The table lists band gap and ionisation energy for 15 films with (11-20) faces. All values were calculated with LDA in VASP. Geometry: relaxed with PBEsol before the calculations shown here.

```
crystal             crystal structure                     film  band gap (eV)  ionisation energy (eV)
SrCdF4(11-20)                    R-3m                    5.9 Å          3.778                    6.83
MgZnSe2(11-20)                   P3m1                    6.1 Å          2.380                    6.16
Zn5Se2S3(11-20)                   R3m                    7.7 Å          2.265                    6.18
Al2AsP(11-20)                     R3m                    3.9 Å          2.000                    6.00
ScGaN2(11-20)                    P3m1                    8.4 Å          1.822                    4.68
CaPbS2(11-20)                    R-3m                    8.1 Å          1.770                    4.67
Cd5Se2S3(11-20)                   R3m                    8.4 Å          1.437                    6.07
GaAs(11-20)                  wurtzite                    8.0 Å          1.304                    5.39
Rb2K3Bi5S10(11-20)                  –  10 Å, Rb at the surface          1.157                    4.39
Ga4InP5(11-20)                    R3m                    7.8 Å          1.121                    5.50
Sc2InCu3O6(11-20)                   –  10 Å, In at the surface          0.993                    4.91
ZnGeN2(11-20)                     R3m                    4.8 Å          0.596                    5.92
GeSn4Te5(11-20)                  R-3m                    4.4 Å          0.499                    4.61
GeSn(11-20)                      R-3m          8.6 Å, H-capped          0.430                    4.61
SrCdSnH2(11-20)                  P3m1                   11.9 Å          0.323                    4.48
```

Crystals with a higher ionisation energy mostly have a larger band gap as well. The tendency does not hold for ZnGeN2(11-20) and CaPbS2(11-20). The ionisation energy is 5.92 eV for ZnGeN2(11-20) and 4.67 eV for CaPbS2(11-20). The band gap is 0.596 eV for ZnGeN2(11-20) and 1.770 eV for CaPbS2(11-20), so smaller for ZnGeN2(11-20). ScGaN2(11-20) and GeSn(11-20) have nearly the same ionisation energy: 4.68 eV and 4.61 eV. Their band gap differs clearly: 1.822 eV against 0.430 eV. Consider the 3 crystals that contain tin. On average their ionisation energy is 4.57 eV. The remaining crystals average 5.56 eV.